Results for crystals of three elements: Poisson's ratio and transverse speed of sound

We calculated the Poisson's ratio and transverse speed of sound of 14 crystals of three elements with PET-OMat-S. The runs were done in UPET. The table below collects the results.

| crystal | structure | Poisson's ratio | transverse speed of sound (km/s) |
|---|---|---|---|
| Ga8AuSb | C222 | 0.4148 | 1.152 |
| CaAg2Pt3 | Cmmm | 0.3154 | 1.921 |
| VIrSi | P-62m | 0.3150 | 2.806 |
| CoSnO3 | R3c | 0.3090 | 3.359 |
| Co2Ni4Pt3 | C2/m | 0.3007 | 2.538 |
| CaMnO3 | R-3 | 0.2935 | 3.922 |
| In7As6P | R3 | 0.2702 | 2.261 |
| YInN2 | Cmmm | 0.2651 | 3.483 |
| PtSn3Se8 | R-3m | 0.2475 | 1.760 |
| Zr3CN2 | P-3m1 | 0.2415 | 4.497 |
| HfTa3C4 | C2/m | 0.2354 | 3.668 |
| VCrN2 | Pmm2 | 0.2339 | 6.127 |
| HfTiC2 | C2/m | 0.2251 | 4.160 |
| Mn2ZnAl | P4/mmm | 0.1848 | 3.616 |

At 0.4148, Ga8AuSb shows the highest Poisson's ratio of the set. Mn2ZnAl shows the lowest, with 0.1848. In most cases, the crystals with a higher Poisson's ratio have a lower transverse speed of sound. Compare CoSnO3 with PtSn3Se8. The Poisson's ratio is higher for CoSnO3 (0.3090 against 0.2475). The transverse speed of sound is higher for CoSnO3 (3.359 km/s against 1.760 km/s). The comparison of Zr3CN2 with Mn2ZnAl gives another counterexample. For Zr3CN2, the Poisson's ratio is 0.2415, and for Mn2ZnAl, it is 0.1848. Despite the higher Poisson's ratio, Zr3CN2 has a transverse speed of sound of 4.497 km/s, which is higher than the 3.616 km/s of Mn2ZnAl. HfTa3C4 and VCrN2 nearly match in Poisson's ratio (0.2354 against 0.2339). In transverse speed of sound they differ clearly (3.668 km/s against 6.127 km/s). The mean Poisson's ratio is 0.2340 over the 3 crystals that contain carbon. It is 0.2864 over the remaining crystals.